Results for crystals of space group P3m1: minimum optical phonon frequency, maximum zone-centre phonon frequency without LO shift, volume per atom and density

The table gives minimum optical phonon frequency, maximum zone-centre phonon frequency without LO shift, volume per atom and density of 12 crystals of space group P3m1. These are calculated values, obtained with WC in SIESTA.

```json
[
  {"crystal": "MgSnN2", "min. optical phonon at Γ (cm⁻¹)": 120.94, "max. phonon at Γ, no LO shift (cm⁻¹)": 642.84, "volume per atom (Å³)": 14.45, "density (g/cm³)": 4.91},
  {"crystal": "LiAlS2", "min. optical phonon at Γ (cm⁻¹)": 80.32, "max. phonon at Γ, no LO shift (cm⁻¹)": 560.64, "volume per atom (Å³)": 19.82, "density (g/cm³)": 2.05},
  {"crystal": "GaCuS2", "min. optical phonon at Γ (cm⁻¹)": 58.57, "max. phonon at Γ, no LO shift (cm⁻¹)": 391.36, "volume per atom (Å³)": 16.92, "density (g/cm³)": 4.84},
  {"crystal": "Ga2SbAs", "min. optical phonon at Γ (cm⁻¹)": 42.18, "max. phonon at Γ, no LO shift (cm⁻¹)": 253.10, "volume per atom (Å³)": 26.16, "density (g/cm³)": 5.33},
  {"crystal": "MgHgSe2", "min. optical phonon at Γ (cm⁻¹)": 35.70, "max. phonon at Γ, no LO shift (cm⁻¹)": 274.93, "volume per atom (Å³)": 28.31, "density (g/cm³)": 5.61},
  {"crystal": "ZnCdTeSe", "min. optical phonon at Γ (cm⁻¹)": 32.78, "max. phonon at Γ, no LO shift (cm⁻¹)": 214.53, "volume per atom (Å³)": 28.56, "density (g/cm³)": 5.59},
  {"crystal": "MgHgTe2", "min. optical phonon at Γ (cm⁻¹)": 28.19, "max. phonon at Γ, no LO shift (cm⁻¹)": 252.11, "volume per atom (Å³)": 34.84, "density (g/cm³)": 5.72},
  {"crystal": "AlGaBi2", "min. optical phonon at Γ (cm⁻¹)": 26.60, "max. phonon at Γ, no LO shift (cm⁻¹)": 287.67, "volume per atom (Å³)": 32.47, "density (g/cm³)": 6.58},
  {"crystal": "Hg2SeS", "min. optical phonon at Γ (cm⁻¹)": 21.57, "max. phonon at Γ, no LO shift (cm⁻¹)": 254.92, "volume per atom (Å³)": 27.54, "density (g/cm³)": 7.72},
  {"crystal": "Zn2HgTe2Se", "min. optical phonon at Γ (cm⁻¹)": 18.98, "max. phonon at Γ, no LO shift (cm⁻¹)": 198.50, "volume per atom (Å³)": 28.90, "density (g/cm³)": 6.37},
  {"crystal": "ZnSnTeSe", "min. optical phonon at Γ (cm⁻¹)": 18.50, "max. phonon at Γ, no LO shift (cm⁻¹)": 195.13, "volume per atom (Å³)": 32.89, "density (g/cm³)": 4.93},
  {"crystal": "AlCuNF", "min. optical phonon at Γ (cm⁻¹)": -47.26, "max. phonon at Γ, no LO shift (cm⁻¹)": 783.49, "volume per atom (Å³)": 11.74, "density (g/cm³)": 4.37}
]
```

In most cases, a larger volume per atom goes with a higher density. An exception: ZnSnTeSe has a larger volume per atom than Hg2SeS (32.89 Å³, 27.54 Å³), but a lower density (4.93 g/cm³, 7.72 g/cm³). The density of a crystal equals its mean atomic mass over its volume per atom. In units of u and Å³, this ratio times 1.6605 is the density in g/cm³.

Read negative values as imaginary frequencies. Any such value means this form of the structure is not stable.